Calculated values of the elastic constant C44 and bulk modulus are reported here for 11 crystals of space group P3m1. All calculations used PET-MAD-S 1.6 as implemented in UPET.

\begin{tabular}{lrr}
\hline
crystal & C44 (GPa) & bulk modulus (GPa) \\
\hline
CdHgTeS & 10 & 46 \\
Ga2In4Sb3P3 & 24 & 52 \\
Ga3InSb2As2 & 25 & 52 \\
GaIn2BiP2 & 25 & 56 \\
CdSiAs2 & 22 & 58 \\
ScAlIn4As6 & 12 & 59 \\
Si2Ge2SnC & 47 & 86 \\
Si5Ge3SnC3 & 48 & 110 \\
GaB2P3 & 90 & 126 \\
Al2GaN3 & 107 & 195 \\
HfTi2CN2 & 191 & 245 \\
\hline
\end{tabular}

Bulk modulus and elastic constant C44 broadly go together in this set, with a higher bulk modulus usually matched by a higher elastic constant C44. The tendency does not hold for ScAlIn4As6 compared with Ga3InSb2As2. Although the bulk modulus of ScAlIn4As6 is higher, 59 GPa as opposed to 52 GPa, its elastic constant C44 of 12 GPa is lower than the 25 GPa of Ga3InSb2As2.